## Computed values of band gap and density across crystals that contain selenium

The table below lists the band gap and density of 8 crystals that contain selenium, calculated with LDA in SIESTA. The column for mean atomic mass is computed from the formula of each crystal and is independent of the method used.

<table>
<tr><th>crystal</th><th>band gap (eV)</th><th>mean atomic mass (u)</th><th>density (g/cm³)</th></tr>
<tr><td>Mg3Se2S (Imm2)</td><td>2.670</td><td>44</td><td>2.947</td></tr>
<tr><td>Zn5SeS4 (I-4m2)</td><td>2.045</td><td>53</td><td>4.530</td></tr>
<tr><td>ZrSeS2 (Pm)</td><td>0.164</td><td>59</td><td>4.613</td></tr>
<tr><td>KInSeO (Pmm2)</td><td>0.000</td><td>62</td><td>4.189</td></tr>
<tr><td>BePbSeS (P3m1)</td><td>0.152</td><td>82</td><td>5.891</td></tr>
<tr><td>Mo4TeSe6S (Pm)</td><td>0.508</td><td>85</td><td>7.095</td></tr>
<tr><td>NbW3TeSe4S3 (Cm)</td><td>0.000</td><td>99</td><td>8.297</td></tr>
<tr><td>CdHgSeS (I-4m2)</td><td>0.000</td><td>106</td><td>6.660</td></tr>
</table>

There is a general tendency for the mean atomic mass to be lower in crystals with a larger band gap. One departure from the trend concerns Mo4TeSe6S and KInSeO. With a band gap of 0.508 eV, Mo4TeSe6S lies above KInSeO at 0.000 eV, but its mean atomic mass, 85 u, is higher than that of KInSeO, 62 u.

Calculations of this kind do not establish whether all of these crystals can be synthesised, and some of them exist only on paper.